## Calculated band gap and density of crystals of space group Fm-3m

In a series of unnamed-code calculations with PBEsol, the band gap and density were determined for 12 crystals of space group Fm-3m, and the table summarizes the outcome.

```
crystal    band gap (eV)  density (g/cm³)
ScTaPb2O6            2.5             9.20
Sr2HfSiO6            4.3             6.89
ZrHfCd2O6            0.0             7.23
InAu6Sn              0.0            16.14
TiMo3                0.0             9.16
Cu3Au                0.0            12.48
LuNbPb2O6            2.3             9.18
Cs2WBr6              0.0             5.25
LiOsGe2O6            0.0             6.66
Ca6SiSnN2            0.0             3.13
La2TiZnO6            2.3             6.77
BaSrHf2O6            3.6             7.98
```

Comparing the band gap with the density, we find no consistent pattern in these data.